Computed minimum optical phonon frequency and band gap of crystals of three elements

The values of minimum optical phonon frequency and band gap shown here for 10 crystals of three elements come from LDA calculations carried out in the unnamed code.

```
crystal          structure  min. optical phonon at Γ (cm⁻¹)  band gap (eV)
InMo3Te3            P6_3/m                             40.1          0.000
NiIrSi        half-Heusler                            199.9          0.000
AlCo2Mo            Heusler                            165.8          0.000
RbAgF3    cubic perovskite                             75.6          0.000
NiCu2Hg             P4/mmm                            107.1          0.000
NbSbO4                Cmmm                           −210.9          0.320
SnSiO4               P-6m2                           −118.2          2.894
ScTaO4                  Pc                            135.2          2.998
HfTiO4               F-43m                             43.3          4.113
MgBe2N2              P-3m1                            334.2          4.169
```

Averaged over the 4 entries that contain oxygen, the band gap comes to 2.581 eV, against 0.695 eV for the remaining crystals. We see no consistent pattern between the minimum optical phonon frequency and the band gap among these entries.

Negative values in the phonon table stand for imaginary frequencies, which means the structure is not stable in this form.